Calculated shear modulus, density and formation energy are tabulated for 7 crystals of 5 elements. Calculations were done with PBE+D3(BJ) in VASP 6.6.1.

| crystal | structure | shear modulus (GPa) | density (g/cm³) | formation energy (eV/atom) |
|---|---|---|---|---|
| ZrHf2TeSeS4 | Cm | 24.37 | 6.057 | -1.4706 |
| ZrHf2TiBr4N4 | Fmm2 | 30.21 | 5.915 | -1.7344 |
| ZrHfSn2Se4S4 | C2/m | 19.28 | 5.576 | -0.8963 |
| AlGa2B3As3N3 | P-62m | 43.62 | 4.117 | 0.0567 |
| Al2GaB3As3N3 | P-62m | 44.83 | 3.796 | -0.0586 |
| AlGa2B3P3N3 | P-62m | 45.71 | 3.161 | -0.2016 |
| Al2GaB3P3N3 | P-62m | 47.18 | 2.809 | -0.3295 |

The shear modulus ranges from 19.28 GPa for ZrHfSn2Se4S4 to 47.18 GPa for Al2GaB3P3N3. A higher density mostly goes with a lower shear modulus here. Against this trend, the shear modulus of ZrHf2TeSeS4 (24.37 GPa) is higher than that of ZrHfSn2Se4S4 (19.28 GPa), even though the density of ZrHf2TeSeS4 (6.057 g/cm³) is higher than that of ZrHfSn2Se4S4 (5.576 g/cm³). The 4 crystals that contain boron have a mean shear modulus of 45.34 GPa, the others a mean of 24.62 GPa.